For 14 crystals that contain cadmium, minimum optical phonon frequency, Young's modulus, maximum zone-centre phonon frequency without LO shift and mean nearest-neighbour distance were calculated with Stillinger-Weber using LAMMPS 22 Jul 2025. The results are tabulated below.

```
crystal,structure,min. optical phonon at Γ (cm⁻¹),Young's modulus (GPa),"max. phonon at Γ, no LO shift (cm⁻¹)",mean nearest-neighbour distance (Å)
Zn5Cd2S7,R3m,36.2,87,459.6,2.3585
ZnCd5SeS5,P2,100.4,94,416.0,2.4749
Zn2CdHgSe4,P3m1,41.2,69,321.2,2.5067
CdS,wurtzite,96.5,102,383.0,2.5266
Cd3Hg5S8,P3m1,24.1,78,374.8,2.5311
Cd6SeS5,Cm,82.5,97,377.9,2.5316
Zn3Cd2Te2Se3,R3m,34.4,69,312.2,2.5454
Cd3HgTe2Se2,P3m1,34.1,58,245.5,2.6705
Zn2CdTe3,Cmc2_1,57.0,53,273.3,2.6717
ZnCdTe2,R3m,54.0,54,265.4,2.6805
Cd2HgTe2S,Imm2,56.4,55,342.6,2.6807
ZnCdTe2,Pmc2_1,51.7,53,264.9,2.6850
Cd4HgTe4Se,R3m,27.7,53,234.5,2.7425
CdHg2Te3,P3m1,33.4,43,197.8,2.7985
```

Crystals with a higher maximum zone-centre phonon frequency without LO shift mostly have a higher Young's modulus. Zn2CdTe3 departs from this. Its maximum zone-centre phonon frequency without LO shift is higher than that of Cd3HgTe2Se2 (273.3 cm⁻¹ against 245.5 cm⁻¹), yet its Young's modulus is lower (53 GPa against 58 GPa). The 8 crystals that contain tellurium have a mean Young's modulus of 55 GPa, the others one of 88 GPa.